Calculations with SCAN in VASP 6.6.1 provide the mean nearest-neighbour distance, formation energy and effective hole mass of 14 crystals that contain aluminium, which are given in the table below.

```
crystal     structure  mean nearest-neighbour distance (Å)  formation energy (eV/atom)  hole mass (mₑ)
Al2InAsP2       I-4m2                                 2.42                      -0.551           0.277
ZrAl2PbO6         R32                                 1.97                      -2.901           1.252
SrTiAl2O6       I-42m                                 1.95                      -3.168           1.044
Al2GaInN4          Pm                                 1.92                      -0.963           0.606
Al6Sb3As2P       P31m                                 2.48                      -0.362           0.261
AlIn4AsP4        Imm2                                 2.51                      -0.395           0.189
AlGaInP3         P3m1                                 2.38                      -0.482           0.276
AlInSe3            Cm                                 2.51                      -0.735           0.809
KAlSiO4          P6_3                                 1.82                      -3.104           1.962
SrZrAl2O6       I-42m                                 1.98                      -3.402           1.006
LaScAl2O6       P-3m1                                 1.93                      -3.467           1.710
Sc2AlBiO6          R3                                 2.00                      -3.054           1.802
La2YAlO6         P3m1                                 2.19                      -3.408           3.664
AlIn5P6         P-4m2                                 2.51                      -0.391           0.209
```

La2YAlO6 shows the largest effective hole mass in the table (3.664 mₑ), while the smallest belongs to AlIn4AsP4 (0.189 mₑ). On the whole, the crystals with the larger effective hole mass are those with the lower formation energy.

Not every pair follows this pattern. For Sc2AlBiO6 the effective hole mass is 1.802 mₑ and for SrZrAl2O6 it is 1.006 mₑ, so Sc2AlBiO6 has the larger effective hole mass, yet the formation energy of Sc2AlBiO6, -3.054 eV/atom, is higher than the -3.402 eV/atom of SrZrAl2O6. Likewise, Al6Sb3As2P has a larger effective hole mass than AlIn4AsP4, 0.261 mₑ as opposed to 0.189 mₑ, but its formation energy of -0.362 eV/atom is higher than that of AlIn4AsP4, which is -0.395 eV/atom. The 7 crystals that contain oxygen have a mean effective hole mass of 1.777 mₑ, while the others have one of 0.375 mₑ.